### Table of computed minimum direct gap, longitudinal speed of sound and bulk modulus for crystals that contain phosphorus

The following table presents the minimum direct gap, longitudinal speed of sound and bulk modulus of 8 crystals that contain phosphorus, as calculated with PBE using VASP 6.6.1.

| crystal | minimum direct gap (eV) | longitudinal speed of sound (km/s) | bulk modulus (GPa) |
|---|---|---|---|
| Ga2InAs2P (Imm2) | 0.2 | 4.73 | 60.52 |
| AlGa2P2N (Cm) | 0.4 | 6.72 | 96.43 |
| AlGaSbP (Pm) | 0.2 | 5.01 | 58.06 |
| Ca6SbPCl6 (P4/mmm) | 1.8 | 5.15 | 35.49 |
| AlP (wurtzite) | 2.4 | 7.89 | 81.58 |
| Li3P (Fm-3m) | 3.3 | 7.60 | 44.87 |
| Ga2InP3 (P3m1) | 0.8 | 5.43 | 68.96 |
| Li3LaAsP (P3m1) | 0.9 | 5.26 | 54.25 |

A larger minimum direct gap is, for the most part, accompanied by a higher longitudinal speed of sound. Ca6SbPCl6 and AlGa2P2N do not follow the tendency. The minimum direct gap is 1.8 eV for Ca6SbPCl6 and 0.4 eV for AlGa2P2N, so larger for Ca6SbPCl6, while the longitudinal speed of sound of Ca6SbPCl6 (5.15 km/s) is lower than that of AlGa2P2N (6.72 km/s). Taken as a group, the 4 crystals that contain gallium reach a mean minimum direct gap of 0.4 eV. The mean for the rest of the table is 2.1 eV.